**Computed band gaps for crystals of space group P2**

The table lists the band gaps of 8 crystals of space group P2, calculated with LDA in GPAW. The crystal structures used here had previously been relaxed with PBE+D3(BJ). The mean atomic mass listed in the table is obtained from the formula and does not depend on the calculations.

\begin{tabular}{lrr}
\hline
crystal & mean atomic mass (u) & band gap (eV) \\
\hline
ScTaCl8 & 51.0 & 1.952 \\
ZrHfBr4Cl4 & 73.1 & 2.791 \\
Ta2GaBiSe8 & 106.0 & 0.000 \\
Ta2InBiSe8 & 109.8 & 0.000 \\
ZrSnCl8 & 49.4 & 2.232 \\
HfTiBr8 & 86.6 & 1.664 \\
ZrHfI4Cl4 & 91.9 & 1.813 \\
HfTiF8 & 37.8 & 4.652 \\
\hline
\end{tabular}

Band gap and mean atomic mass are negatively correlated in this set: crystals whose band gap is larger mostly have a lower mean atomic mass. One exception concerns ZrHfBr4Cl4 and ScTaCl8. The band gap is larger for ZrHfBr4Cl4 (2.791 eV) than for ScTaCl8 (1.952 eV), whereas the mean atomic mass is higher for ZrHfBr4Cl4 (73.1 u) than for ScTaCl8 (51.0 u). Averaged over the 3 crystals that contain tantalum, the band gap is 0.651 eV. For the remaining crystals the mean is 2.630 eV. Band gaps calculated with LDA are usually smaller than measured ones.